Table of maximum atomic spin moments for crystals of two elements

Calculated maximum atomic spin moments for 9 crystals of two elements. Method: HSE03. Code: VASP. Crystal structures: relaxed with PBEsol first. The values here were calculated on those. Mean atomic mass here is a formula value, not an output of the runs.

```
crystal           mean atomic mass (u)  max. spin moment of an atom (μB)
FeF2 (rutile)                    31.28                               3.7
FeCu (P4/mmm)                    59.70                               3.1
MnS (Cmc2_1)                     43.50                               4.3
NdB6 (Pm-3m)                     29.87                               3.2
Pr2O3 (P-3m1)                    65.96                               1.9
VO2 (P4_2/mnm)                   27.65                               1.0
ZnFe (CsCl type)                 60.61                               3.0
SmS (rock salt)                  91.21                               5.6
FeN (I4/mmm)                     34.93                               3.7
```

SmS has the largest maximum atomic spin moment in the table, 5.6 μB. VO2 has the smallest, 1.0 μB. In this table, maximum atomic spin moment does not track mean atomic mass in any visible way.